The following table holds the maximum gap near the Fermi level, change in volume per atom and distance to the site's neighbours of 15 point defects in crystals that contain tin. All values come from calculations with PBEsol in VASP.

| crystal | crystal structure | defect | max. gap near the Fermi level (eV) | change in volume (%) | mean distance to neighbours (Å) |
|---|---|---|---|---|---|
| K4SnTe4 | P-43m | 6.25% As | 0.38 | -0.70 | 2.56 |
| PtSnS | P2_13 | 25% I | 0.29 | 7.19 | 2.72 |
| BaSrCa2Sn2 | Pmn2_1 | K-doped, cell of 24 atoms | 0.22 | 1.39 | 3.39 |
| GeSn3O8 | Immm | As-doped, cell of 24 atoms | 0.23 | 8.45 | 2.22 |
| TiSnPb2O6 | R3m | Sb-doped, cell of 30 atoms | 2.34 | 2.22 | 2.08 |
| K2SnAs2S6 | P-3 | 5.56% Cl | 0.89 | 2.35 | 2.80 |
| Si5SnC6 | R3 | 5% Sb | 2.13 | 2.01 | 2.09 |
| Ba3Ti2SnO9 | Cmm2 | 5.56% N | 1.88 | 0.77 | 2.07 |
| SnS2 | Fd-3m | As-doped, cell of 24 atoms | 0.29 | 0.40 | 2.72 |
| Sr2ZrSnO6 | I4/m | Bi-doped, cell of 30 atoms | 3.03 | 0.10 | 2.73 |
| Si3SnC4 | P3m1 | 6.25% N | 0.24 | -0.46 | 1.96 |
| SnC | P6_3mc | 25% V, +0.8% biaxial strain in the (0001) plane | 0.45 | -5.15 | 2.06 |
| SnPbTe2 | R-3m | 14.3% Tl | 0.25 | 0.09 | 3.25 |
| Ba3ZrSn2O9 | P4/mmm | La-doped, cell of 30 atoms | 1.51 | 0.92 | 2.87 |
| Mg3ZnSn2O8 | R-3m | Sb-doped, cell of 28 atoms | 0.69 | 0.79 | 1.99 |

In this table the change in volume per atom and the distance to the site's neighbours show no clear relation. For the 3 crystals that contain carbon, the mean change in volume per atom is -1.20 %, compared with 2.00 % for the rest.